The table below lists electron affinity, band gap and ionisation energy for 7 sheets that contain tin, all calculated with HSE06 in VASP. Structural relaxation was done separately and earlier, with r2SCAN+D3(BJ).

| crystal | form | electron affinity (eV) | band gap (eV) | ionisation energy (eV) |
|---|---|---|---|---|
| BaSnF4 | 2 layers | 1.87 | 4.38 | 6.3 |
| Sn2Se3S | 2 layers | 5.03 | 1.53 | 6.6 |
| SnS2 | 3 layers | 5.04 | 2.29 | 7.3 |
| Hf4TiSnS12 | single layer | 5.55 | 1.42 | 7.0 |
| ZrSn3Se8 | single layer | 5.67 | 0.95 | 6.6 |
| TiSn3SeS7 | single layer | 5.71 | 1.33 | 7.0 |
| ZrSnS4 | 3 layers | 6.15 | 1.06 | 7.2 |

Sorting by band gap mostly sorts by electron affinity in reverse: crystals with a larger band gap generally show a smaller electron affinity. Compare SnS2 with Sn2Se3S: SnS2 has the larger band gap, 2.29 eV against 1.53 eV, and still its electron affinity is larger, 5.04 eV against 5.03 eV. For electron affinity, the range runs from 1.87 eV for BaSnF4 up to 6.15 eV for ZrSnS4.